### Calculated energy above the bulk and density of states near the Fermi level for sheets that contain sulfur

For 7 sheets that contain sulfur, the energy above the bulk and density of states near the Fermi level given here come from LDA calculations run in VASP 6.6.1.

\begin{tabular}{lrrr}
\hline
crystal & form & energy above the bulk (J/m²) & DOS within 0.2 eV of the Fermi level (states/eV per atom) \\
\hline
VS2 & 3 layers & 0.30 & 0.63 \\
TaS2 & 4 layers & 0.32 & 0.47 \\
MoS2 & single layer & 0.21 & 0.40 \\
HfTeS & 3 layers & 0.22 & 0.26 \\
TiSnSe2S2 & 2 layers & 0.24 & 0.23 \\
HfSnSe2S2 & single layer & 0.19 & 0.20 \\
HfSnSeS3 & 2 layers & 0.19 & 0.14 \\
\hline
\end{tabular}

Where the energy above the bulk is higher, the density of states near the Fermi level is mostly higher too. TiSnSe2S2 and MoS2 go against this tendency: TiSnSe2S2 has the higher energy above the bulk (0.24 J/m² against 0.21 J/m²), yet its density of states near the Fermi level is lower (0.23 states/eV per atom against 0.40 states/eV per atom).